Survey of electron affinity and minimum direct gap across films that contain zirconium

The electron affinity and minimum direct gap tabulated here were calculated for 10 films that contain zirconium. The calculations used HSE06 and were run in VASP 6.6.1. Note on method: the structures were relaxed with PBEsol ahead of, and independently of, the calculations reported here.

| crystal | crystal structure | film | electron affinity (eV) | minimum direct gap (eV) |
|---|---|---|---|---|
| ZrTiS4(010) | P2_1/m | 5.5 Å | 5.388 | 1.34 |
| ZrSe2(100) | P2_1/c | 19.2 Å | 5.058 | 0.91 |
| ZrPtSn2Te8(110) | – | 11 Å, Zr at the surface | 4.731 | 0.47 |
| Zr5Ti5Se2O18(100) | – | 10 Å, Se at the surface | 4.243 | 3.47 |
| ThZrAg2P2O2(100) | – | 8 Å, Zr at the surface | 3.482 | 0.78 |
| ZrGeO4(100) | I-4m2 | 5.7 Å | 3.190 | 4.44 |
| ZrTiO4(100) | I-4m2 | 7.8 Å | 3.156 | 4.94 |
| ZrSO(001) | P2_13 | 11.4 Å | 2.387 | 2.95 |
| ZrHfO4(010) | – | 7 Å, O at the surface | 1.727 | 5.20 |
| ZrO2(100) | P4_2/nmc | 5.4 Å | 1.618 | 4.04 |

Of the crystals listed, ZrHfO4(010) has the largest minimum direct gap, at 5.20 eV, and ZrPtSn2Te8(110) the smallest minimum direct gap, at 0.47 eV. As a rule, though not without exceptions, the crystals with a larger electron affinity are those with a smaller minimum direct gap.

One departure from the trend involves ZrTiS4(010) and ZrPtSn2Te8(110). The electron affinity is 5.388 eV for ZrTiS4(010) and 4.731 eV for ZrPtSn2Te8(110), whereas the minimum direct gap is 1.34 eV and 0.47 eV respectively, so the minimum direct gap of ZrTiS4(010) is larger despite its larger electron affinity. Averaged over the 7 crystals that contain oxygen, the minimum direct gap is 3.69 eV. For the remaining crystals the average is 0.91 eV.